Films with (100) faces: ionisation energy and electron affinity

The table below lists ionisation energy and electron affinity for 7 films with (100) faces. These are calculated values, obtained with LDA using CP2K. Before these calculations, the structures had been relaxed with a different method, r2SCAN.

| crystal | crystal structure | film | ionisation energy (eV) | electron affinity (eV) |
|---|---|---|---|---|
| KHF2(100) | I4/mcm | 8.4 Å | 8.46 | 1.695 |
| Al2InP3(100) | Imm2 | 4.0 Å | 6.06 | 3.899 |
| ZnCd2Se2S(100) | I-4m2 | 8.4 Å | 5.81 | 4.401 |
| Hg5TeSe4(100) | I-4m2 | 4.4 Å | 5.35 | 4.295 |
| In5Sb3P2(100) | Imm2 | 8.9 Å | 4.97 | 4.072 |
| In5Sb2As3(100) | I-4m2 | 8.9 Å | 4.73 | 4.180 |
| Ga2In3P5(100) | C2 | 4.5 Å | 4.58 | 4.538 |

At the top end of the electron affinity column sits Ga2In3P5(100) with 4.538 eV. At the bottom end sits KHF2(100) with 1.695 eV. If you compare electron affinities and ionisation energies, the crystals with the larger electron affinities mostly have the lower ionisation energies. An example that does not fit is ZnCd2Se2S(100) against In5Sb3P2(100): 4.401 eV against 4.072 eV in electron affinity, but 5.81 eV against 4.97 eV in ionisation energy, so the ionisation energy of ZnCd2Se2S(100) is higher.